Included here are 9 crystals that contain aluminium, each with its formation energy, mean nearest-neighbour distance and effective hole mass. The calculations were carried out in VASP at the r2SCAN level.

```
crystal,structure,formation energy (eV/atom),mean nearest-neighbour distance (Å),hole mass (mₑ)
Sc2AlInN4,Cm,-1.35,2.16,0.57
NaAlHg2S4,I-42m,-0.80,2.39,0.65
Al5SbAs3P,Cm,-0.55,2.45,0.36
Al2Ga3InAs5P,Cm,-0.50,2.44,0.18
YSc2AlN4,R-3m,-1.85,2.23,0.42
LaSc3Al4O12,Im-3m,-3.32,1.98,0.72
AlGa7C6,Pm,0.33,2.00,0.40
Al5B2As5P2,R3m,-0.33,2.28,0.32
Al3GaFe2,C2,-0.14,2.48,0.28
```

As a rule, though not without exception, a higher formation energy is accompanied by a smaller effective hole mass in this set. AlGa7C6 and Al2Ga3InAs5P go against this tendency. The formation energy of AlGa7C6 is higher (0.33 eV/atom compared with -0.50 eV/atom), but its effective hole mass, at 0.40 mₑ, is larger than the 0.18 mₑ of Al2Ga3InAs5P. NaAlHg2S4 is a further exception: its formation energy of -0.80 eV/atom is higher than the -1.85 eV/atom of YSc2AlN4, yet its effective hole mass of 0.65 mₑ is larger than that of YSc2AlN4 (0.42 mₑ). At 0.33 eV/atom, the formation energy of AlGa7C6 is the highest in the table, whereas that of LaSc3Al4O12, at -3.32 eV/atom, is the lowest. These calculations do not show whether all of these crystals can be made, and some of them exist only on paper.